**Calculated values of change in volume per atom and distance to the site's neighbours for point defects in crystals that contain molybdenum**

Here we gather the calculated change in volume per atom and distance to the site's neighbours of 15 point defects in crystals that contain molybdenum. Every value was obtained with SevenNet-l3i5 using SevenNet.

| crystal | crystal structure | defect | change in volume (%) | mean distance to neighbours (Å) |
|---|---|---|---|---|
| WMo7N8 | P-6m2 | 4.76% Bi | 5.8 | 2.78 |
| HfNb3Mo2N6 | P3m1 | Bi-doped, cell of 48 atoms | 3.0 | 2.47 |
| CrMoB4 | R-3m | 4.17% P | 1.6 | 1.85 |
| TiNb2Mo5 | Cm | 20% Ta, −2.4% biaxial strain in the (001) plane | 1.6 | 2.97 |
| W5Mo2 | I4/mmm | 25% Nb | 1.0 | 2.78 |
| WMoO6 | P4/n | H-doped, cell of 32 atoms | 0.9 | 1.81 |
| W3MoO12 | Amm2 | F-doped, cell of 32 atoms | 0.8 | 2.05 |
| MoSnO4 | I4_1md | Ta-doped, cell of 24 atoms | 0.5 | 2.02 |
| IrMo3 | Pm-3n | Ru-doped, cell of 32 atoms | 0.3 | 2.83 |
| ReMo3 | P4/mmm | 4.17% Ta | 0.2 | 2.78 |
| Al10WMo | P312 | Zn-doped, cell of 36 atoms | 0.0 | 2.81 |
| Re3MoO12 | P4/mmm | Cl-doped, cell of 32 atoms | -0.1 | 2.35 |
| W3Mo | R-3m | 12.5% Cr, +1% biaxial strain in the (0001) plane | -0.4 | 2.73 |
| WMoSi4 | I4_1/amd | Cr-doped, cell of 24 atoms | -0.9 | 2.59 |
| Co3Mo | P6_3/mmc | V-doped, cell of 24 atoms | -1.0 | 2.53 |

- In this table, the distance to the site's neighbours and the change in volume per atom show no clear relation to each other.
- Although WMo7N8 with 4.76% Bi and Zn-doped Al10WMo hardly differ in distance to the site's neighbours (2.78 Å and 2.81 Å), they are clearly apart in change in volume per atom, the values being 5.8 % for WMo7N8 with 4.76% Bi and 0.0 % for Zn-doped Al10WMo.
- Grouping the table in two, the 4 crystals that contain oxygen reach a mean distance to the site's neighbours of 2.06 Å, and the other crystals one of 2.65 Å.